In this exercise we examine 11 films with (001) faces. The table reports their surface energy and mean nearest-neighbour distance, each calculated with PET-OMat-S as implemented in UPET.

| crystal | crystal structure | film | surface energy (J/m²) | mean nearest-neighbour distance (Å) |
|---|---|---|---|---|
| Fe4Ni(001) | I4/mmm | 21.3 Å | 2.56 | 2.4555 |
| MnFe2(001) | Fmmm | 17.8 Å | 2.49 | 2.4344 |
| CoPd(001) | Fd-3m | 7.5 Å | 1.66 | 2.4688 |
| Al12W(001) | Im-3 | 7.5 Å | 1.17 | 2.6987 |
| Zr3CN2(001) | I4/mmm | 20.9 Å | 0.97 | 2.2860 |
| ScInN2(001) | I4_1/amd | 4.5 Å | 0.89 | 2.2099 |
| AuSn4(001) | Ccce | 6.6 Å | 0.39 | 2.7432 |
| NiS2(001) | Pnma | 11.1 Å | 0.34 | 2.1902 |
| PbS(001) | rock salt | 14.7 Å | 0.20 | 2.8635 |
| MoPbO4(001) | I4_1/a | 12.0 Å | 0.19 | 1.9037 |
| Rb2CuBr2Cl2(001) | Cmce | 3.6 Å | 0.09 | 2.6071 |

Of the crystals in the table, Fe4Ni(001) has the highest surface energy, at 2.56 J/m², and Rb2CuBr2Cl2(001) the lowest, at 0.09 J/m². In this table, the surface energy and the mean nearest-neighbour distance show no clear relation to each other.